### Band gaps for crystals with the cubic perovskite structure

The band gaps below were calculated for 8 crystals with the cubic perovskite structure with revTPSS, using VASP. The geometries come from an earlier relaxation with PBEsol. The column of mean atomic mass follows directly from each formula.

| crystal | mean atomic mass (u) | band gap (eV) |
|---|---|---|
| BaZrO3 | 55.31 | 3.3 |
| PbTiO3 | 60.61 | 1.6 |
| CsPbI3 | 144.16 | 1.4 |
| LaAlO3 | 42.78 | 3.5 |
| AlInO3 | 37.96 | 0.0 |
| CaTiO3 | 27.19 | 2.0 |
| SrRuO3 | 47.34 | 0.0 |
| SrNbO3 | 45.70 | 0.0 |

Sorting by mean atomic mass leaves the band gap without a clear pattern.